Results for films with (001) faces: band gap and ionisation energy

For 14 films with (001) faces I calculated the band gap and ionisation energy with LDA, using SIESTA. The results are in the table.

| crystal | crystal structure | film | band gap (eV) | ionisation energy (eV) |
|---|---|---|---|---|
| PbS(001) | rock salt | 14.7 Å | 0.66 | 4.37 |
| Hf3V2O10(001) | – | 8 Å, V at the surface | 0.36 | 4.76 |
| Ge(001) | diamond | 8.5 Å, H-capped | 1.23 | 4.83 |
| Li3Ag2F5(001) | – | 10 Å, Ag at the surface | 0.16 | 4.96 |
| Si(001) | diamond | 12.3 Å, H-capped | 0.98 | 5.08 |
| Sn(001) | diamond | 6.5 Å, H-capped | 1.21 | 5.13 |
| MgO(001) | rock salt | 6.3 Å | 3.90 | 5.39 |
| Sr2Ca3Cl10(001) | – | 10 Å, Sr at the surface | 4.98 | 6.11 |
| NaCl(001) | rock salt | 11.2 Å | 5.26 | 6.63 |
| Zn3Cd2F10(001) | – | 8 Å, Cd at the surface | 3.02 | 6.70 |
| CaSO4(001) | Cmcm | 3.5 Å | 5.18 | 6.89 |
| SiO2(001) | rutile | 6.7 Å | 2.30 | 7.00 |
| SnO2(001) | Pbcn | 5.3 Å | 0.98 | 7.60 |
| SrF2(001) | Pnma | 3.7 Å | 7.50 | 8.44 |

Of all the crystals in the table, SrF2(001) came out with the highest ionisation energy, 8.44 eV, while PbS(001) came out with the lowest ionisation energy, 4.37 eV. There was a general tendency for a higher ionisation energy to go with a larger band gap.

This did not hold for SnO2(001) compared with MgO(001). With a higher ionisation energy of 7.60 eV against 5.39 eV, SnO2(001) still had a smaller band gap, 0.98 eV against 3.90 eV. Another exception was SiO2(001). Its ionisation energy of 7.00 eV was higher than the 6.11 eV of Sr2Ca3Cl10(001), but its band gap, 2.30 eV, was smaller than the 4.98 eV of Sr2Ca3Cl10(001).